Degree of spin polarisation near the Fermi level and density of states near the Fermi level computed for crystals of space group Pmm2

For 9 crystals of space group Pmm2 we calculated the degree of spin polarisation near the Fermi level and density of states near the Fermi level with PBEsol, using VASP, and the results are collected in the table below.

```
crystal     degree of spin polarisation (%)  DOS within 0.2 eV of the Fermi level (states/eV per atom)
TiFeSb2O6                              83.9                                                        0.2
Fe2Co3Ni                               61.6                                                        1.1
Ba2VCoO6                               56.3                                                        0.3
InCo3Au3Sn                             53.2                                                        0.8
MnCoAs                                 48.2                                                        0.6
MnPdS2                                 44.0                                                        0.5
FeCo3                                  41.9                                                        1.2
CoNiRu                                 28.6                                                        1.3
Co6PdRu                                21.6                                                        1.1
```

Across the table, the density of states near the Fermi level ranges from 0.2 states/eV per atom for TiFeSb2O6 to 1.3 states/eV per atom for CoNiRu. The degree of spin polarisation near the Fermi level and the density of states near the Fermi level broadly move in opposite directions: a higher degree of spin polarisation near the Fermi level usually comes with a lower density of states near the Fermi level. A counterexample is Fe2Co3Ni, whose degree of spin polarisation near the Fermi level (61.6 %) is higher than that of MnPdS2 (44.0 %) but whose density of states near the Fermi level (1.1 states/eV per atom) is higher than the value for MnPdS2 (0.5 states/eV per atom).